Results for films that contain calcium: minimum direct gap and ionisation energy

Calculations with HSE06@PBE in GPAW give the minimum direct gap and ionisation energy listed below for 15 films that contain calcium. The structures entering these calculations were taken from an earlier relaxation with PBEsol.

| crystal | crystal structure | film | minimum direct gap (eV) | ionisation energy (eV) |
|---|---|---|---|---|
| BaCa2F6(10-10) | P-3m1 | 3.5 Å | 7.9 | 9.671 |
| SrCaF4(11-20) | R-3m | 7.9 Å | 7.6 | 8.463 |
| Sr2Ca3Cl10(001) | – | 10 Å, Sr at the surface | 6.0 | 7.236 |
| CaSeO4(001) | I4_1/a | 11.6 Å | 5.5 | 8.966 |
| Ba2Ca3Cl10(001) | – | 10 Å, Ba at the surface | 5.3 | 6.322 |
| CaLi2GeO4(100) | I-42m | 7.7 Å | 5.2 | 8.398 |
| Rb2CaH4(001) | I4/mmm | 14.6 Å | 4.3 | 4.791 |
| BaCa2S3(11-20) | P-3m1 | 4.1 Å | 3.7 | 5.333 |
| CaSe(001) | rock salt | 5.9 Å | 3.6 | 5.488 |
| SrCa3O4(010) | C2/m | 6.9 Å | 3.5 | 4.760 |
| CaPbS2(11-20) | R-3m | 4.1 Å | 3.4 | 5.501 |
| BaCaSn2S4(010) | – | 12 Å, Ca at the surface | 2.5 | 4.723 |
| Ca2SbBr(11-20) | P-6m2 | 10.6 Å | 2.1 | 4.794 |
| Ca3BN3(110) | P4/mmm | 5.0 Å | 1.9 | 3.596 |
| Sr2Ca2SiGe(100) | Pmn2_1 | 9.8 Å | 0.6 | 3.058 |

The table shows a tendency for the minimum direct gap to be larger in crystals whose ionisation energy is higher. An exception is found in CaPbS2(11-20) and Rb2CaH4(001): although the ionisation energy of CaPbS2(11-20) is higher (5.501 eV against 4.791 eV), its minimum direct gap is smaller than that of Rb2CaH4(001) (3.4 eV against 4.3 eV). The tendency is also not followed by Ca2SbBr(11-20) relative to SrCa3O4(010). At 4.794 eV, the ionisation energy of Ca2SbBr(11-20) is higher than that of SrCa3O4(010) (4.760 eV), whereas the minimum direct gap of Ca2SbBr(11-20), at 2.1 eV, is smaller than that of SrCa3O4(010), at 3.5 eV.